This table collects calculated effective electron mass and minimum direct gap for 10 crystals that contain aluminium. The calculations were carried out in CP2K with LDA. All structures had first been relaxed with PBE, and these relaxed structures were then used for the calculations. Unlike the other columns, the mean atomic mass comes straight from the formula rather than from the calculations.

```
crystal              mean atomic mass (u)  electron mass (mₑ)  minimum direct gap (eV)
AlPO4 (P3_121)                      20.33                0.52                     5.36
AlGa5N6 (P31m)                      38.30                0.19                     2.05
AlInO3 (P6_3/mmc)                   37.96                0.26                     2.32
YAl3In4N8 (Cm)                      46.32                0.15                     0.89
AlH3O3 (P2_12_12_1)                 11.14                0.43                     5.70
Mg2AlGaIn2O8 (Pm)                   35.92                0.25                     2.09
AlGa2In3N6 (Cm)                     49.58                0.08                     0.55
Sc3Al2N5 (Immm)                     25.89                0.31                     0.96
AlGa7N8 (Cm)                        39.19                0.18                     1.94
AlInO3 (R32)                        37.96                0.25                     2.46
```

- Crystals whose mean atomic mass is higher mostly turn out to have a smaller effective electron mass.
- AlInO3 (P6_3/mmc) goes against this. Its mean atomic mass is higher than that of Mg2AlGaIn2O8 (37.96 u against 35.92 u), yet its effective electron mass is larger (0.26 mₑ against 0.25 mₑ).
- The 5 crystals that contain oxygen have a mean effective electron mass of 0.34 mₑ, whereas the others have a mean of 0.18 mₑ.
- AlPO4 comes out with the largest effective electron mass in the table, 0.52 mₑ, whilst AlGa2In3N6 has the smallest effective electron mass, 0.08 mₑ.